Listed are 14 point defects in crystals that contain sulfur with their maximum gap near the Fermi level and maximum atomic spin moment, all calculated with PBE+D3(BJ) as implemented in Quantum ESPRESSO 7.5.

```
crystal,crystal structure,defect,max. gap near the Fermi level (eV),max. spin moment of an atom (μB)
ZnIn2S4,R3m,"Zn vacancy, cell of 27 atoms",0.28,0.39
Sb4S4I3Br,Pm,"As-doped, cell of 24 atoms",0.94,0.18
Sn2SeS3,Pmc2_1,"P-doped, cell of 24 atoms",0.26,0.25
Sb2SeSI2,Pmn2_1,"H interstitial, cell of 25 atoms",1.11,0.19
BeGeS3,R3m,"B-doped, cell of 35 atoms",0.59,0.09
SbSI,Pnma,"Se-doped, cell of 24 atoms",1.29,0.33
HgS,P3_221,"N-doped, cell of 24 atoms",0.55,0.68
AlPS4,P222,"P vacancy (site 1 of 2), cell of 23 atoms",1.75,0.09
Ga3In5Se5S3,Cm,"Se-on-In antisite (site 5 of 5), cell of 32 atoms",0.34,0.30
Al2SeS,R3m,"Al-on-S antisite, cell of 28 atoms",0.57,0.08
BiSBr,Pnma,12.5% Te,0.95,0.45
Sb2S3,C2/m,"S-on-Sb antisite (3-fold site), cell of 30 atoms",0.26,0.17
SnS2,P6_3mc,"P-doped, cell of 24 atoms",0.36,0.29
SiS2,Ibam,"Sb-doped, cell of 36 atoms",1.05,0.24
```

The maximum atomic spin moment and the maximum gap near the Fermi level show no clear relation in this table. The maximum atomic spin moment of N-doped HgS, 0.68 μB, is the largest maximum atomic spin moment listed, while that of the Al-on-S antisite in Al2SeS, 0.08 μB, is the smallest maximum atomic spin moment.